For 10 crystals of three elements, the table gives the density, Young's modulus, elastic constant C11 and elastic constant C12. These are calculated values, obtained with PBEsol in the unnamed plane-wave code.

```
crystal,density (g/cm³),Young's modulus (GPa),C11 (GPa),C12 (GPa)
TaAlC2 (P4/mmm),9.3,440.31,533,176
Sc3AlN4 (P4/mmm),4.3,399.01,444,78
ZrTi5O6 (P-62m),5.7,344.91,399,138
CdRe3Ge2 (P6/mmm),12.8,225.98,364,159
Fe6Si2B (P-62m),7.1,260.61,356,185
Sr2Ti2O5 (P4/mmm),5.1,203.64,314,141
Al3NiCu (P3m1),4.8,214.75,238,82
HfZn2Al (P4/mmm),8.8,187.36,200,74
LiCuS (half-Heusler),4.1,113.88,127,52
MgZnTe2 (R3m),4.7,42.75,67,30
```

As a rough rule in this set, the higher the elastic constant C12, the higher the Young's modulus, with some pairs breaking the pattern. Compare CdRe3Ge2 with Sc3AlN4. The elastic constant C12 is 159 GPa for CdRe3Ge2 and 78 GPa for Sc3AlN4, so CdRe3Ge2 has the higher elastic constant C12. Even so, its Young's modulus is lower: 225.98 GPa against 399.01 GPa. The highest elastic constant C12 in the table belongs to Fe6Si2B, at 185 GPa. At the other end, MgZnTe2 has the lowest elastic constant C12, at 30 GPa.